Calculations with PBEsol in VASP 6.6.1 provided the maximum zone-centre phonon frequency without LO shift, minimum optical phonon frequency and maximum atomic spin moment for the 10 crystals of space group P4/mmm in the following table.

```json
[
  {"crystal": "CaEu", "max. phonon at Γ, no LO shift (cm⁻¹)": 138.5, "min. optical phonon at Γ (cm⁻¹)": 102.42, "max. spin moment of an atom (μB)": 6.700},
  {"crystal": "CoRu", "max. phonon at Γ, no LO shift (cm⁻¹)": 218.2, "min. optical phonon at Γ (cm⁻¹)": 176.25, "max. spin moment of an atom (μB)": 0.375},
  {"crystal": "NbCo2Pt", "max. phonon at Γ, no LO shift (cm⁻¹)": 245.7, "min. optical phonon at Γ (cm⁻¹)": 130.87, "max. spin moment of an atom (μB)": 0.450},
  {"crystal": "Co2NiPt", "max. phonon at Γ, no LO shift (cm⁻¹)": 249.3, "min. optical phonon at Γ (cm⁻¹)": 139.53, "max. spin moment of an atom (μB)": 1.778},
  {"crystal": "Fe3Pt", "max. phonon at Γ, no LO shift (cm⁻¹)": 278.4, "min. optical phonon at Γ (cm⁻¹)": 139.15, "max. spin moment of an atom (μB)": 2.781},
  {"crystal": "AlFe3Co2", "max. phonon at Γ, no LO shift (cm⁻¹)": 335.2, "min. optical phonon at Γ (cm⁻¹)": 145.20, "max. spin moment of an atom (μB)": 2.652},
  {"crystal": "V2MnCo", "max. phonon at Γ, no LO shift (cm⁻¹)": 337.6, "min. optical phonon at Γ (cm⁻¹)": 182.90, "max. spin moment of an atom (μB)": 1.090},
  {"crystal": "Ti2Al5Co", "max. phonon at Γ, no LO shift (cm⁻¹)": 394.1, "min. optical phonon at Γ (cm⁻¹)": 143.00, "max. spin moment of an atom (μB)": 0.803},
  {"crystal": "VMoN2", "max. phonon at Γ, no LO shift (cm⁻¹)": 484.8, "min. optical phonon at Γ (cm⁻¹)": -348.04, "max. spin moment of an atom (μB)": 0.252},
  {"crystal": "CrMoN2", "max. phonon at Γ, no LO shift (cm⁻¹)": 511.0, "min. optical phonon at Γ (cm⁻¹)": -236.52, "max. spin moment of an atom (μB)": 2.259}
]
```

The maximum atomic spin moment ranges from 0.252 μB for VMoN2 to 6.700 μB for CaEu. The maximum zone-centre phonon frequency without LO shift and the maximum atomic spin moment show no clear relation in this table. Averaged over the 6 crystals that contain cobalt, the maximum atomic spin moment is 1.191 μB, compared with 2.998 μB for the rest.

Where a frequency below is negative, it denotes an imaginary mode, which indicates that the structure is unstable as given.